The table below lists the calculated maximum atomic spin moment and volume per atom of 16 crystals of space group P2/m, obtained with PBE in Quantum ESPRESSO 7.5.

| crystal | max. spin moment of an atom (μB) | volume per atom (Å³) |
|---|---|---|
| Ni4HCl | 0.536 | 12.33 |
| NbCrMo2N4 | 0.732 | 9.84 |
| Ni3Pt | 0.748 | 12.43 |
| Ti2FeMo | 0.939 | 14.56 |
| LiV2O4 | 1.208 | 10.33 |
| Hf2TaVO8 | 1.478 | 12.07 |
| TaNb2VO8 | 1.568 | 11.71 |
| Co3Cu5 | 1.805 | 11.55 |
| Co3Ni4Cu | 1.806 | 11.01 |
| CoCu2Pt | 1.823 | 12.81 |
| Co3Ni4Ag | 1.855 | 11.78 |
| MnFeCo2 | 2.584 | 11.56 |
| FeMo3N4 | 2.620 | 9.80 |
| FeCo3Ni4 | 2.706 | 10.99 |
| Fe2CoPt | 2.825 | 12.81 |
| MnNiO2 | 3.906 | 10.02 |

At the top of the range stands MnNiO2, with a maximum atomic spin moment of 3.906 μB. At the bottom stands Ni4HCl, with 0.536 μB. If the crystals are sorted by maximum atomic spin moment, the volume per atom column does not follow in any clear way.

Volumes from PBE are usually slightly larger than measured ones, which makes the densities slightly too low. Not all of the crystals here need be makeable, and calculations of this kind cannot settle that. Some exist only on paper.